Calculated elastic constant C33 and transverse speed of sound for crystals that contain copper

The table lists elastic constant C33 and transverse speed of sound for 16 crystals that contain copper, calculated with MEAM in LAMMPS. Mean atomic mass needs no calculation. The formula fixes it.

| crystal | structure | mean atomic mass (u) | C33 (GPa) | transverse speed of sound (km/s) |
|---|---|---|---|---|
| CoCu | WC type | 61 | 287.77 | 2.695 |
| CoCu2 | I4/mmm | 62 | 216.14 | 2.651 |
| CoCu | P4/nmm | 61 | 223.31 | 2.619 |
| CoCu | NiAs type | 61 | 286.20 | 2.784 |
| Cu4Pd | I4/m | 72 | 193.73 | 2.244 |
| Co2Cu | CdI2 type | 60 | 284.17 | 2.823 |
| NiCu4 | R-3m | 63 | 271.62 | 2.557 |
| Cu3Pt2 | R-3m | 116 | 235.59 | 1.965 |
| CoCu | P-3m1 | 61 | 270.84 | 2.716 |
| Co2Cu | I4/mmm | 60 | 263.25 | 2.917 |
| CoCu2 | P-3m1 | 62 | 267.43 | 2.587 |
| CoCu | R-3m | 61 | 286.69 | 2.766 |
| Co2Cu | P-3m1 | 60 | 284.21 | 2.823 |
| Co5Cu | P-6m2 | 60 | 308.93 | 3.005 |
| Cu4Pt | R-3m | 90 | 219.21 | 2.103 |
| CuAg | R-3m | 86 | 237.30 | 2.152 |

Of all entries, Co5Cu reaches the highest transverse speed of sound (3.005 km/s), while Cu3Pt2 has the lowest (1.965 km/s). Where the mean atomic mass is higher, the transverse speed of sound is usually lower. CoCu2 (I4/mmm) and CoCu (P4/nmm) go against this: CoCu2 (I4/mmm) has the higher mean atomic mass (62 u against 61 u), yet its transverse speed of sound is higher, 2.651 km/s against 2.619 km/s. Mean transverse speed of sound: 2.762 km/s for the 11 entries that contain cobalt, 2.204 km/s for the rest.